### Table of maximum shift of a host atom, gap between filled and empty levels and defect formation energy for point defects in crystals that contain calcium

The maximum shift of a host atom, gap between filled and empty levels and defect formation energy listed here for 9 point defects in crystals that contain calcium are calculated values (PBE, VASP).

| crystal | crystal structure | defect | max. shift of a host atom (Å) | gap between filled and empty levels (eV) | defect formation energy (eV) |
|---|---|---|---|---|---|
| CaAgP | P-62m | Ca interstitial, cell of 28 atoms | 1.404 | 0.318 | 4.4 |
| CaH2CClO3 | C2/m | Ca vacancy, cell of 31 atoms | 0.914 | 3.638 | 7.5 |
| CaMn2O4 | C2/c | Mn-on-Ca antisite, cell of 28 atoms | 0.394 | 1.130 | 4.3 |
| Ca3PbF8 | Pm-3m | F vacancy, cell of 23 atoms | 0.323 | 0.702 | 5.7 |
| CaF2 | fluorite | Li interstitial, cell of 25 atoms | 0.143 | 0.000 | 2.8 |
| CaAgAs | P-62m | As vacancy (next to 6 Ag and 3 Ca), cell of 26 atoms | 0.142 | 0.000 | 2.1 |
| CaH2 | Pnma | H interstitial, cell of 25 atoms | 0.137 | 0.228 | 2.6 |
| Ca3Ag3AsP2 | P-6 | P vacancy (next to 6 Ag and 3 Ca), cell of 26 atoms | 0.090 | 0.000 | 2.0 |
| CaGa2P2 | P6_3/mmc | Ca vacancy, cell of 29 atoms | 0.061 | 0.000 | 3.3 |

Crystals with a larger gap between filled and empty levels tend to have a higher defect formation energy. The tendency fails for the H interstitial in CaH2 compared with the Ca vacancy in CaGa2P2. Its gap between filled and empty levels is larger (0.228 eV against 0.000 eV), but its defect formation energy is lower (2.6 eV against 3.3 eV). The energies refer to neutral defects and to atoms taken from or returned to the pure elements.